## A table of mean nearest-neighbour distance, electron affinity, band gap and ionisation energy for sheets that contain iodine

We worked through 14 sheets that contain iodine in CP2K, computing the mean nearest-neighbour distance, electron affinity, band gap and ionisation energy of each with PBE, and the results went into the table below.

| crystal | mean nearest-neighbour distance (Å) | electron affinity (eV) | band gap (eV) | ionisation energy (eV) |
|---|---|---|---|---|
| SrIF | 2.847 | 2.2 | 4.5 | 6.76 |
| NaInI4 | 2.994 | 4.9 | 1.5 | 6.38 |
| NaAlI4 | 2.843 | 4.2 | 1.8 | 5.99 |
| CdSnI4 | 3.085 | 3.9 | 1.9 | 5.85 |
| NbSeSI2 | 2.575 | 3.9 | 1.4 | 5.29 |
| NaScI4 | 2.943 | 4.6 | 1.6 | 6.19 |
| Cd2I2BrCl | 2.837 | 4.0 | 2.5 | 6.58 |
| CaI2 | 3.167 | 2.9 | 4.1 | 6.98 |
| BaSrI2F2 | 2.892 | 2.3 | 4.4 | 6.71 |
| TaNbSe2S2I4 | 2.575 | 3.8 | 1.4 | 5.17 |
| SnPbI4 | 3.246 | 3.9 | 2.2 | 6.10 |
| Cd2I3Cl | 2.911 | 4.2 | 2.3 | 6.52 |
| In2ICl | 3.028 | 2.8 | 2.0 | 4.83 |
| LaBiI6 | 3.142 | 3.8 | 3.0 | 6.75 |

Of all the crystals, CaI2 had the highest ionisation energy, 6.98 eV, and In2ICl had the lowest ionisation energy, 4.83 eV. Crystals whose ionisation energy was higher usually had a band gap that was larger as well, with some exceptions. One exception was NaInI4 against In2ICl. NaInI4 had the higher ionisation energy (6.38 eV against 4.83 eV), yet its band gap was smaller, 1.5 eV against 2.0 eV. With almost equal ionisation energies (6.76 eV for SrIF, 6.75 eV for LaBiI6), the two still differed clearly in band gap, 4.5 eV against 3.0 eV.